Gap between filled and empty levels, defect formation energy and maximum atomic spin moment of point defects in crystals that contain beryllium

We calculated the gap between filled and empty levels, defect formation energy and maximum atomic spin moment of 6 point defects in crystals that contain beryllium with PBEsol in Quantum ESPRESSO 7.5. The table gives the values.

```
crystal,crystal structure,defect,gap between filled and empty levels (eV),defect formation energy (eV),max. spin moment of an atom (μB)
CsBe2BO3F2,R32,"F vacancy, cell of 35 atoms",0.6,6.733,0.1
KBe2BO3F2,R32,"F vacancy, cell of 35 atoms",0.6,6.696,0.1
ZnBe3O4,I-42m,"Zn vacancy, +0.5% biaxial strain in the (001) plane, cell of 31 atoms",0.3,5.120,0.4
Zn3BeO4,I-42m,"Zn vacancy (site 1 of 2), cell of 31 atoms",0.2,4.979,0.3
BeO,P4_2/mnm,"Be vacancy, cell of 31 atoms",0.0,3.313,0.3
BeSO4,I-4,"F interstitial, cell of 31 atoms",0.0,1.015,0.2
```

Crystals with a larger gap between filled and empty levels mostly had a higher defect formation energy as well. Defects carried no charge in these calculations. Their energies were referenced to the pure elements, which served as the source and sink of the exchanged atoms.